Listing of surface energy, work function, mean nearest-neighbour distance and density of states near the Fermi level for films with (001) faces that contain gallium

Below are 7 films with (001) faces that contain gallium with their surface energy, work function, mean nearest-neighbour distance and density of states near the Fermi level, each calculated in VASP using PBEsol.

```
crystal,crystal structure,film,surface energy (J/m²),work function (eV),mean nearest-neighbour distance (Å),DOS within 0.2 eV of the Fermi level (states/eV per atom)
GaIn2(001),I4/mmm,18.9 Å,0.48,4.05,3.0647,0.418
HfGa2(001),I4_1/amd,18.9 Å,1.52,3.99,2.7610,0.308
GaAu(001),Pnma,6.3 Å,0.96,4.13,2.5723,0.337
Ga2Cu(001),P4/mmm,11.5 Å,1.06,4.80,2.5884,0.392
GaAlP2(001),Pmmn,14.4 Å,0.69,4.93,2.4769,0.376
V4GaS8(001),F-43m,14.4 Å,0.38,5.25,2.2675,0.528
GaP(001),rock salt,12.7 Å,0.50,4.80,2.4985,0.591
```

Crystals with a higher density of states near the Fermi level tend to have a lower surface energy. Not every pair follows the rule. The density of states near the Fermi level of Ga2Cu(001) is higher than that of GaAu(001), 0.392 states/eV per atom against 0.337 states/eV per atom, yet its surface energy, 1.06 J/m², is higher than that of GaAu(001), 0.96 J/m². Of all entries, HfGa2(001) has the highest surface energy, 1.52 J/m², and V4GaS8(001) the lowest, 0.38 J/m².